For 11 point defects in crystals that contain oxygen I calculated the gap between filled and empty levels, distance to the site's neighbours, maximum atomic spin moment and change in volume per atom with HSE06, using the unnamed code, and collected the results below.

```
crystal       crystal structure                      defect  gap between filled and empty levels (eV)  mean distance to neighbours (Å)  max. spin moment of an atom (μB)  change in volume (%)
Si2N2O                   Cmc2_1                    8.33% Sb                                      1.97                            2.426                               0.3                  1.88
SnO2                     rutile                     6.25% P                                      1.45                            2.372                               0.5                  6.16
Cd2SnO4                    Pbam  Ag-doped, cell of 28 atoms                                      1.71                            2.364                               0.5                  0.18
SiO2                     P3_221  Na-doped, cell of 27 atoms                                      2.64                            2.239                               0.4                  4.65
Sr2GeO4                    Ama2   Y-doped, cell of 28 atoms                                      1.53                            2.210                               0.2                  1.34
LiH3C3N3ClO3                R3m   S-doped, cell of 56 atoms                                      2.02                            2.097                               0.5                  1.90
Al2O3                      R-3c  Mo-doped, cell of 40 atoms                                      4.02                            2.061                               1.9                  2.71
Ti3Pb2O8                   C2/m  Sb-doped, cell of 26 atoms                                      1.50                            1.978                               0.7                  1.59
KNbO3                      Amm2  Ru-doped, cell of 40 atoms                                      2.64                            1.974                               1.6                 −1.22
GeO2                     P3_121  Zn-doped, cell of 27 atoms                                      1.73                            1.953                               0.8                  3.48
HfO2                   P4_2/nmc                      25% Fe                                      1.82                            1.797                               3.4                 −0.78
```

The largest distance to the site's neighbours belongs to Si2N2O with 8.33% Sb (2.426 Å), the smallest to HfO2 with 25% Fe (1.797 Å). As a rule, though with exceptions, the maximum atomic spin moment is smaller where the distance to the site's neighbours is larger. This does not hold for SnO2 with 6.25% P and Y-doped Sr2GeO4, though: the distance to the site's neighbours of SnO2 with 6.25% P is larger (2.372 Å compared with 2.210 Å), yet its maximum atomic spin moment is larger than that of Y-doped Sr2GeO4 (0.5 μB compared with 0.2 μB).